Crystals that contain calcium: band gaps

For 7 crystals that contain calcium, the band gaps were calculated with WC, using GPAW, and are collected in the table that follows. The geometries were not optimized anew: they had been relaxed beforehand with HSE06. The column of mean atomic masses is derived from the formulas and not from the calculations.

<table>
<tr><th>crystal</th><th>structure</th><th>mean atomic mass (u)</th><th>band gap (eV)</th></tr>
<tr><td>CaHF</td><td>half-Heusler</td><td>20.0</td><td>4.536</td></tr>
<tr><td>CaHF</td><td>P4/nmm</td><td>20.0</td><td>2.464</td></tr>
<tr><td>CaTiO3</td><td>I4/mcm</td><td>27.2</td><td>2.314</td></tr>
<tr><td>CaGe2O5</td><td>C2/c</td><td>33.2</td><td>2.740</td></tr>
<tr><td>Ca6SeS5</td><td>P-62m</td><td>40.0</td><td>2.398</td></tr>
<tr><td>Ca2SiSnP4</td><td>I-4</td><td>43.9</td><td>1.338</td></tr>
<tr><td>CaPb2O5</td><td>C2/c</td><td>66.8</td><td>0.515</td></tr>
</table>

Of the crystals in the table, CaHF (half-Heusler) has the largest band gap, at 4.536 eV, and CaPb2O5 the smallest, at 0.515 eV. A general tendency may be observed here: the larger the band gap, the lower, as a rule, the mean atomic mass. Consider, as a counterexample, CaGe2O5 and CaHF (P4/nmm). The band gap is 2.740 eV for CaGe2O5 and 2.464 eV for CaHF (P4/nmm), whereas the mean atomic mass is 33.2 u and 20.0 u, so the mean atomic mass of CaGe2O5 is higher despite its larger band gap.